The table below lists the density of states near the Fermi level, minimum optical phonon frequency and volume per atom of 9 crystals of space group P4/mmm that contain antimony, all calculated with PBEsol in VASP.

```
crystal   DOS within 0.2 eV of the Fermi level (states/eV per atom)  min. optical phonon at Γ (cm⁻¹)  volume per atom (Å³)
PbSbNO2                                                         0.1                           -147.0                 13.34
NaTi2SbC                                                        0.8                             44.2                 16.07
Li3Sb                                                           0.5                            210.9                 17.93
GaInSbN                                                         0.6                           -343.2                 18.22
CuSiSb2                                                         0.5                             28.1                 19.47
Al2SbAs                                                         0.5                            -50.1                 20.81
BaPd2Sb2                                                        0.4                             49.4                 24.67
NaSb                                                            0.3                            114.2                 25.36
GaTlSb2                                                         0.5                            -30.2                 25.78
```

For this set of crystals there is no obvious connection between the volume per atom and the minimum optical phonon frequency. Sorted from the largest volume per atom to the smallest volume per atom, the list starts with GaTlSb2 at 25.78 Å³ and ends with PbSbNO2 at 13.34 Å³. Li3Sb and GaInSbN have almost the same volume per atom, 17.93 Å³ and 18.22 Å³, but their minimum optical phonon frequency differs clearly, 210.9 cm⁻¹ against -343.2 cm⁻¹.

When reading the phonon frequencies below, treat any negative entry as an imaginary frequency, which tells us that the structure is not stable as it stands. A word of caution: whether each of these crystals can be made is not something these calculations show. Some exist only on paper.